The table lists the degree of spin polarisation near the Fermi level, maximum atomic spin moment and density of states near the Fermi level of 10 crystals of space group P2/m, calculated with PBE in FLEUR MaX-R8.1. Prior to these calculations, the crystal structures were relaxed with PBEsol. Calculations of this kind do not establish whether all of these crystals can be synthesized. Some of them exist only as computed structures.

```
crystal    degree of spin polarisation (%)  max. spin moment of an atom (μB)  DOS within 0.2 eV of the Fermi level (states/eV per atom)
Li2TiNiS4                            25.58                              0.34                                                      0.511
TiTa2VGe4                             8.37                              0.86                                                      0.694
Fe2NiPt                              48.14                              2.79                                                      0.841
FeCo2Pt                              60.58                              2.73                                                      0.894
FeCo3                                58.10                              2.51                                                      0.987
FeNi2Pt                              63.76                              2.81                                                      1.024
MnFe3                                43.33                              2.14                                                      1.048
FeNiPtIr                             27.46                              2.83                                                      1.071
CoNiPd2                              77.14                              1.98                                                      1.325
Ni5Pd                                78.80                              0.73                                                      1.596
```

Of the crystals in the table, FeNiPtIr has the largest maximum atomic spin moment (2.83 μB) and Li2TiNiS4 the smallest maximum atomic spin moment (0.34 μB). The data give no indication of a systematic dependence of the density of states near the Fermi level on the maximum atomic spin moment. Grouping the table by whether the crystals contain iron gives a mean maximum atomic spin moment of 2.63 μB for those 6 crystals and 0.98 μB for the others.